For 14 point defects in crystals that contain strontium we calculated the change in volume per atom, substitution energy and distance to the site's neighbours with MACE-MPA-0 in MACE, and the results are in the table below.

```
crystal	crystal structure	defect	change in volume (%)	substitution energy (eV)	mean distance to neighbours (Å)
SrN6	Fddd	Si-doped, cell of 42 atoms	1.5	2.3	1.63
SrCaOsH6	F-43m	Ru-doped, cell of 36 atoms	-0.1	-0.2	1.72
Sr2Cu3O5	Cmmm	N-doped, cell of 40 atoms	0.1	3.6	1.88
SrSnO3	Imma	In-doped, cell of 30 atoms	1.7	1.6	2.17
BaSrTi2O6	R3m	Cl-doped, cell of 30 atoms	4.1	2.6	2.46
SrCu2As2	I4/mmm	Zn-doped, cell of 25 atoms	1.5	0.0	2.54
Sr2NCl	R-3m	O-doped, cell of 28 atoms	-0.3	-3.3	2.65
SrLiSbS3	P2_1/c	Cd-doped, cell of 24 atoms	-0.1	1.4	2.67
SrTiO3	cubic perovskite	Ag-doped, cell of 40 atoms	-0.3	6.8	2.84
Sr2PH	P3m1	Ca-doped, cell of 36 atoms	-0.8	0.2	2.86
SrS	rock salt	P-doped, cell of 54 atoms	0.9	2.3	2.99
SrIn2P2	P6_3/mmc	La-doped, cell of 30 atoms	-0.4	-0.4	3.00
SrCd2As2	P-3m1	La-doped, +1.2% biaxial strain in the (0001) plane, cell of 30 atoms	-1.1	-0.2	3.12
SrYPb6	Fm-3m	Ag-doped, cell of 32 atoms	-1.3	0.3	3.43
```

In terms of distance to the site's neighbours, Si-doped SrN6 sits at the low end with 1.63 Å and Ag-doped SrYPb6 at the high end with 3.43 Å. On the whole, the change in volume per atom and the distance to the site's neighbours move in opposite directions: a larger change in volume per atom tends to come with a smaller distance to the site's neighbours. Zn-doped SrCu2As2 and Ru-doped SrCaOsH6 go the other way. Although the change in volume per atom of Zn-doped SrCu2As2 (1.5 %) is larger than that of Ru-doped SrCaOsH6 (−0.1 %), the distance to the site's neighbours of Zn-doped SrCu2As2 (2.54 Å) is larger than that of Ru-doped SrCaOsH6 (1.72 Å).